# Crystals that contain sulfur: band gap and volume per atom

For 18 crystals that contain sulfur, the table gives the band gap and volume per atom as obtained from HSE06 calculations carried out with the unnamed code.

| crystal | structure | band gap (eV) | volume per atom (Å³) |
|---|---|---|---|
| LiGaS2 | I-42d | 4.2 | 20.0 |
| GeSnS4 | I-4 | 3.3 | 27.1 |
| CuAg2C3S3N3 | Cm | 3.3 | 21.5 |
| NaInS2 | I-42d | 3.1 | 26.8 |
| Zn3Cd2SeS4 | I-4m2 | 2.3 | 22.6 |
| CdS | R3m | 2.1 | 25.5 |
| Zn2InCuS4 | I-42m | 2.1 | 20.7 |
| ScAgS2 | P-42_1m | 1.7 | 19.4 |
| ZnGa2CdCu2S6 | P1 | 1.6 | 20.1 |
| CdCu2SnSe2S2 | Fmm2 | 0.9 | 23.1 |
| InCuSeS | Pm | 0.9 | 23.1 |
| ZnCu2SnSe2S2 | Fmm2 | 0.9 | 21.8 |
| ZnAg2SnSe3S | Cm | 0.8 | 25.7 |
| Zn2Cd3Te3S2 | R3m | 0.8 | 28.8 |
| Pb6Te3SeS2 | Pmmm | 0.6 | 31.1 |
| GeSeS | P4/mbm | 0.0 | 20.7 |
| Ti2S | P6_3/mmc | 0.0 | 15.7 |
| NbS | NiAs type | 0.0 | 15.2 |

If the crystals are sorted by band gap, their volume per atom shows no clear pattern.